The table lists the transverse speed of sound, shear modulus and elastic constant C33 of 15 crystals of three elements, calculated with MACE-MPA-0 in MACE.

| crystal | structure | transverse speed of sound (km/s) | shear modulus (GPa) | C33 (GPa) |
|---|---|---|---|---|
| Sr2CaTe3 | P-3m1 | 2.193 | 22 | 55.26 |
| TaAl2Ir | I-4m2 | 2.245 | 58 | 253.89 |
| Al3GaSe6 | R3 | 2.280 | 25 | 114.98 |
| Ca4SnAs | I4mm | 2.584 | 22 | 90.47 |
| ZrPtGe2 | P4/nmm | 2.704 | 74 | 171.22 |
| LaGa5Co | P4/mmm | 2.740 | 51 | 138.67 |
| Fe4Ni4Ir | I4/mmm | 2.742 | 76 | 241.12 |
| AlGa8Ni6 | R-3 | 3.030 | 67 | 283.60 |
| Li2CS3 | P6_3/mcm | 3.200 | 22 | 62.08 |
| VGaC2 | P6_3mc | 3.516 | 61 | 238.63 |
| CrAlNi6 | P4/mmm | 3.530 | 100 | 249.94 |
| ReWO6 | P4/mmm | 4.092 | 116 | 560.98 |
| HfTi2N3 | P-3m1 | 4.206 | 150 | 422.11 |
| Mg4ZnO5 | I4/m | 4.963 | 102 | 258.10 |
| Sc4InN5 | I4/m | 5.184 | 139 | 349.11 |

The table shows a broad positive relation between transverse speed of sound and shear modulus: a higher transverse speed of sound usually accompanies a higher shear modulus. An exception is Li2CS3: its transverse speed of sound is higher than that of TaAl2Ir (3.200 km/s against 2.245 km/s), yet its shear modulus is lower (22 GPa against 58 GPa). The transverse speed of sound is highest for Sc4InN5 and lowest for Sr2CaTe3, at 5.184 km/s and 2.193 km/s respectively.